The table below gives the minimum optical phonon frequency and density of states near the Fermi level of 18 crystals of three elements, which I calculated with PW91 in SIESTA 5.4.2. Note on the table: the mean atomic mass is taken from the formula and is not a calculated quantity.

\begin{tabular}{lrrr}
\hline
crystal & min. optical phonon at Γ (cm⁻¹) & mean atomic mass (u) & DOS within 0.2 eV of the Fermi level (states/eV per atom) \\
\hline
MgSc2Al (Heusler) & 206.8 & 35.3 & 0.7 \\
TaVC2 (P4/mmm) & 201.6 & 64.0 & 0.5 \\
TaNbC2 (P4/mmm) & 175.9 & 74.5 & 0.3 \\
Al2NiRu (P4/mmm) & 163.2 & 53.4 & 0.4 \\
Al2NiCu (P4/mmm) & 134.1 & 44.1 & 0.2 \\
Li2InPd (F-43m) & 129.1 & 58.8 & 0.4 \\
NbRu6Mo (P4/mmm) & 127.1 & 99.4 & 1.1 \\
TiNbO4 (Cmmm) & 116.0 & 34.1 & 0.6 \\
HfCrFe2 (P4/mmm) & 100.3 & 85.5 & 1.1 \\
Al2CuAg (Imm2) & 95.8 & 56.3 & 0.3 \\
In2AsP (R-3m) & 84.4 & 83.9 & 0.6 \\
NaTiO3 (P4mm) & 75.8 & 23.8 & 0.6 \\
LuPdGe (P6\_3mc) & 71.9 & 118.0 & 0.7 \\
LaZnPt2 (P4/mmm) & 58.7 & 148.6 & 0.4 \\
LaPd2As2 (P4/mmm) & 56.3 & 100.3 & 0.4 \\
Ni3AuSn4 (P2/m) & 50.1 & 106.0 & 0.5 \\
CuAg5Sn2 (Pmm2) & 49.6 & 105.0 & 0.3 \\
Cu3AuSn4 (C2/m) & 46.6 & 107.8 & 0.3 \\
\hline
\end{tabular}

At the top end of minimum optical phonon frequency is MgSc2Al with 206.8 cm⁻¹. At the bottom end is Cu3AuSn4 with 46.6 cm⁻¹. Where the mean atomic mass is higher, the minimum optical phonon frequency tends to be lower. The tendency does not hold for TaNbC2 and NaTiO3. Although TaNbC2 has the higher mean atomic mass, 74.5 u compared with 23.8 u, its minimum optical phonon frequency of 175.9 cm⁻¹ is higher than the 75.8 cm⁻¹ of NaTiO3. Although the mean atomic mass of NbRu6Mo (99.4 u) is close to that of LaPd2As2 (100.3 u), their values of minimum optical phonon frequency, 127.1 cm⁻¹ and 56.3 cm⁻¹, are well separated.